### Calculated band gap on the k-point mesh, maximum atomic spin moment and lattice parameter c for crystals of space group P-6c2 that contain oxygen

For 13 crystals of space group P-6c2 that contain oxygen, the band gap on the k-point mesh, maximum atomic spin moment and lattice parameter c were calculated with PBE+U, using VASP. The results are collected in the table that follows. A gap below 0.1 eV counts as zero.

```
crystal    gap on the k-point mesh (eV)  max. spin moment of an atom (μB)  c (Å)
RbCaV3O9                           2.96                               0.0  10.93
RbVSn3O9                           1.60                               0.0  10.63
BaCr4O9                            0.00                               3.0  10.40
BaMn3SnO9                          0.34                               3.2  10.38
BaVGe3O9                           1.76                               1.0  10.22
KMnP3O9                            4.34                               4.7  10.14
RbVGe3O9                           1.79                               0.0  10.03
RbCoP3O9                           3.35                               2.8   9.97
RbVMn3O9                           0.13                               3.2   9.90
BaCrSi3O9                          1.09                               2.1   9.79
RbVSi3O9                           1.64                               0.0   9.69
EuSi4O9                            2.63                               6.7   9.49
KNiN3O9                            2.48                               1.8   9.10
```

Of all the entries, RbCaV3O9 shows the largest lattice parameter c and KNiN3O9 the smallest: 10.93 Å against 9.10 Å. No consistent connection between lattice parameter c and maximum atomic spin moment can be read from these values. Although their lattice parameters c are almost equal (10.03 Å for RbVGe3O9, 9.97 Å for RbCoP3O9), the two differ markedly in maximum atomic spin moment, at 0.0 μB and 2.8 μB.